The table below lists the lattice parameter b and lattice parameter c of 6 crystals of space group Cm that contain oxygen, calculated with rSCAN in VASP.

| crystal | b (Å) | c (Å) |
|---|---|---|
| Mg2In2CdSiO8 | 3.2846 | 5.9072 |
| Ta3VN4O4 | 3.8514 | 6.5871 |
| MgTaVO6 | 3.6330 | 6.6402 |
| Ta3SbN4O4 | 3.8739 | 6.7421 |
| Ta3NbN4O4 | 3.8699 | 6.7480 |
| Ta3BiN4O4 | 3.9163 | 6.8747 |

As a tendency, a crystal with a larger lattice parameter c also has a larger lattice parameter b. Not every pair fits. Take MgTaVO6 (lattice parameter c 6.6402 Å, lattice parameter b 3.6330 Å) and Ta3VN4O4 (lattice parameter c 6.5871 Å, lattice parameter b 3.8514 Å): MgTaVO6 has the larger lattice parameter c, yet its lattice parameter b is smaller. Calculations of this kind do not tell us whether all of these crystals can be made. Some of them exist only on paper.